### Calculated minimum direct gaps for crystals of space group Pbca

This table holds calculated minimum direct gaps for 7 crystals of space group Pbca. The calculations used PBE and were run in VASP. Unlike the other columns, the mean atomic mass follows from the formula alone and needs no calculation.

```
crystal  mean atomic mass (u)  minimum direct gap (eV)
WO3                        58                    1.292
ZrO2                       41                    3.770
ZnAs                       70                    0.610
In2O3                      56                    0.877
SnO2                       50                    0.935
CdP                        72                    0.651
TiO2                       27                    2.338
```

In this set, ZrO2 has the largest minimum direct gap and ZnAs the smallest minimum direct gap, with values of 3.770 eV and 0.610 eV. The mean atomic mass and the minimum direct gap tend to move in opposite directions in this set. WO3 does not follow this: its mean atomic mass is higher than that of In2O3 (58 u against 56 u), yet its minimum direct gap is larger (1.292 eV against 0.877 eV).